For this report, the minimum direct gap, effective electron mass and effective hole mass of 7 crystals that contain rubidium were calculated with GLLB-SC using GPAW, and the results are collected in the following table. All calculations were done on structures that had previously been relaxed with r2SCAN.

\begin{tabular}{lrrr}
\hline
crystal & minimum direct gap (eV) & electron mass (mₑ) & hole mass (mₑ) \\
\hline
RbPbBr3 (cubic perovskite) & 2.9 & 0.248 & 0.193 \\
RbPbCl3 (cubic perovskite) & 3.5 & 0.307 & 0.232 \\
RbI (CsCl type) & 6.7 & 0.328 & 1.018 \\
RbI (rock salt) & 7.3 & 0.381 & 1.411 \\
Rb3BrO (Pm-3m) & 3.6 & 0.447 & 1.559 \\
RbBr (rock salt) & 8.4 & 0.430 & 1.875 \\
RbScHf2O6 (Amm2) & 6.8 & 1.760 & 2.193 \\
\hline
\end{tabular}

The two ends of the range of effective electron mass are RbScHf2O6, with the largest effective electron mass of 1.760 mₑ, and RbPbBr3, with the smallest effective electron mass of 0.248 mₑ. In most cases, the crystals with a larger effective hole mass are also the ones whose effective electron mass is larger, so the two properties tend to rise together. Not all crystals fit this pattern, as the case of RbBr and Rb3BrO shows: the effective hole mass of RbBr is larger (1.875 mₑ against 1.559 mₑ), while its effective electron mass is smaller (0.430 mₑ against 0.447 mₑ).